Data on crystals of space group Cmm2: lattice parameter c, estimated Vickers hardness and lattice parameter b

For 6 crystals of space group Cmm2, the lattice parameter c, estimated Vickers hardness and lattice parameter b were calculated with PBEsol using VASP 6.6.1, and the results are given below.

\begin{tabular}{lrrr}
\hline
crystal & c (Å) & estimated Vickers hardness (GPa) & b (Å) \\
\hline
AlIn3Sb2P2 & 6.11 & 4 & 8.647 \\
Al2Ga2SbAs3 & 5.79 & 6 & 8.195 \\
Si5Sn2C & 5.49 & 7 & 7.746 \\
Si5GeSn2 & 5.76 & 7 & 8.097 \\
Al3GaSb2As2 & 5.92 & 5 & 8.365 \\
Al2In2Sb3As & 6.22 & 4 & 8.818 \\
\hline
\end{tabular}

Crystals with a larger lattice parameter b mostly have a lower estimated Vickers hardness.